Overview of the calculated volume per atom and formation energy of crystals of space group Pnma that contain oxygen

Listed below are the volume per atom and formation energy of 11 crystals of space group Pnma that contain oxygen, as calculated with MACE-MPA-0+D3(BJ) in MACE.

```
crystal  volume per atom (Å³)  formation energy (eV/atom)
CdSnO3                  12.31                       −1.66
Li3AsO4                 10.88                       −2.12
Al2SnO5                 11.84                       −2.61
La2Se2O                 24.14                       −2.71
Al2GeO5                 11.16                       −2.72
MgSiO3                   8.27                       −2.88
TiO2                    17.04                       −3.15
Al2SiO5                 10.53                       −3.16
LaTa3O9                 12.28                       −3.25
Lu3NbO7                 12.68                       −3.57
LaLuO3                  14.34                       −3.83
```

The volume per atom and the formation energy do not appear to be related in any systematic way here. The volume per atom grows monotonically as one element is moved down its group: Al2SiO5 10.53 Å³, Al2GeO5 11.16 Å³, Al2SnO5 11.84 Å³.

Values of the volume per atom range from 8.27 Å³ for MgSiO3 to 24.14 Å³ for La2Se2O. Nearly matching volumes per atom (12.31 Å³ and 12.28 Å³) are found for CdSnO3 and LaTa3O9, yet their formation energies of −1.66 eV/atom and −3.25 eV/atom are clearly distinct.